# Distance to the site's neighbours and change in volume per atom of point defects in crystals that contain silicon

The table holds calculated distance to the site's neighbours and change in volume per atom of 11 point defects in crystals that contain silicon. Method: PBE. Program: Quantum ESPRESSO.

| crystal | crystal structure | defect | mean distance to neighbours (Å) | change in volume (%) |
|---|---|---|---|---|
| Si3GeO8 | Pmmm | 6.25% Cl | 2.1720 | 10.42 |
| Ni7Si4 | P-6m2 | 25% Al | 2.2486 | 2.03 |
| MoSi2C3 | P3m1 | P-doped, cell of 48 atoms | 2.3570 | 1.76 |
| SiGe | P-3m1 | Al-doped, cell of 32 atoms | 2.4469 | 0.68 |
| Si2Ge | P3m1 | Al-doped, cell of 24 atoms | 2.4388 | 0.57 |
| SiC | rock salt | 3.7% Al | 2.0915 | 0.36 |
| SiSnC2 | P6_3mc | N-doped, cell of 32 atoms | 2.1094 | 0.04 |
| SiGe15 | Pm | 6.67% P | 2.4504 | −0.42 |
| Si4Sn | R-3m | P-doped, cell of 30 atoms | 2.4101 | −0.47 |
| Si11Ge | P-4m2 | 9.09% B | 2.1293 | −7.15 |
| Si7GeSn2 | Cm | 14.3% B | 2.1850 | −8.35 |

Sorting by distance to the site's neighbours gives no clear order in the change in volume per atom. For Si3GeO8 with 6.25% Cl and Si7GeSn2 with 14.3% B, the distance to the site's neighbours is close: 2.1720 Å and 2.1850 Å. The change in volume per atom, however, is 10.42 % for Si3GeO8 with 6.25% Cl and −8.35 % for Si7GeSn2 with 14.3% B. The change in volume per atom is largest for Si3GeO8 with 6.25% Cl (10.42 %) and smallest for Si7GeSn2 with 14.3% B (−8.35 %).